**Calculated minimum direct gaps of crystals that contain magnesium**

Below are minimum direct gaps for 7 crystals that contain magnesium, as obtained from calculations with PBEsol in Elk 10.4.9. The mean atomic mass follows directly from the composition and is not a calculation result.

```
crystal       structure  minimum direct gap (eV)  mean atomic mass (u)
LiMgN      half-Heusler                    2.438                  15.1
Mg3Ag2Te4         P-43m                    0.808                  88.8
MgO           rock salt                    4.658                  20.2
MgZnO2             P3m1                    1.717                  30.4
MgZnTe2            P3m1                    1.260                  86.2
MgCdHgTe3          P3m1                    0.284                 120.0
Mg3AsP             Cmme                    0.588                  35.8
```

Of all entries, MgO shows the largest minimum direct gap (4.658 eV) and MgCdHgTe3 the smallest (0.284 eV). Crystals with a higher mean atomic mass tend to have a smaller minimum direct gap. Compared with Mg3AsP, Mg3Ag2Te4 has a higher mean atomic mass (88.8 u against 35.8 u) but a larger minimum direct gap (0.808 eV against 0.588 eV), contrary to the tendency. Mean minimum direct gap: 0.784 eV for the 3 crystals that contain tellurium, 2.350 eV for the remaining ones.